**Calculated mean nearest-neighbour distance and effective electron mass of sheets that contain tellurium**

Calculated values of mean nearest-neighbour distance and effective electron mass follow for 7 sheets that contain tellurium. Method: LDA. Program: GPAW.

```
crystal	mean nearest-neighbour distance (Å)	electron mass (mₑ)
GaTe	2.5210	0.3
InSiTe3	2.5472	0.3
ScBi3Te2Se2S2	2.7657	0.2
GeBi2Te3S	2.8848	0.1
Bi2TeSeS	2.8995	0.1
Bi2Te2Se	3.0093	0.1
SnBi2Te4	3.0503	0.1
```

The smallest mean nearest-neighbour distance is that of GaTe, 2.5210 Å. The largest is that of SnBi2Te4, 3.0503 Å. Broadly, as the effective electron mass rises here, the mean nearest-neighbour distance falls.